### Point defects in crystals that contain sulfur: defect formation energy and outward shift of the neighbours

Each row of the table belongs to one of 11 point defects in crystals that contain sulfur and gives defect formation energy and outward shift of the neighbours, calculated with r2SCAN+D3(BJ) in VASP.

| crystal | crystal structure | defect | defect formation energy (eV) | mean outward shift of neighbours (Å) |
|---|---|---|---|---|
| Mo2TeSe2S | P3m1 | S vacancy, cell of 23 atoms | 3.67 | -0.020 |
| WMo3Se4S4 | P3m1 | Mo vacancy (site 1 of 3), cell of 35 atoms | 6.08 | 0.038 |
| W2Se3S | C2/m | Se-on-S antisite, cell of 24 atoms | 0.54 | 0.026 |
| TaWSe2S2 | P-6m2 | Se vacancy, cell of 23 atoms | 3.37 | -0.076 |
| TaReMo2S8 | Pmm2 | Ta-on-Mo antisite (site 2 of 2), cell of 24 atoms | -0.57 | 0.022 |
| ZrHfSe2S2 | P-3m1 | S vacancy, cell of 23 atoms | 4.28 | 0.082 |
| NbW3SeS7 | P3m1 | S vacancy (site 3 of 7), cell of 35 atoms | 3.72 | -0.033 |
| NbGaSe2S2 | Pm | S vacancy (2-fold site), cell of 23 atoms | 1.29 | 0.595 |
| TaWSe3S | P3m1 | S vacancy, cell of 23 atoms | 4.13 | -0.027 |
| GaInS2 | P6_3mc | Ga vacancy, cell of 31 atoms | 2.89 | -0.528 |
| NbMoSe2S2 | P-6m2 | S-on-Se antisite, cell of 24 atoms | -0.45 | -0.026 |

Of the crystals in the table, the S vacancy in NbGaSe2S2 has the largest outward shift of the neighbours, 0.595 Å, and the Ga vacancy in GaInS2 the smallest outward shift of the neighbours, -0.528 Å. In this table the outward shift of the neighbours and the defect formation energy show no clear relation. The 3 crystals that contain niobium have a mean outward shift of the neighbours of 0.179 Å, the others one of -0.060 Å.

Neutral defects only: the energies assume that atoms are exchanged with the pure elements.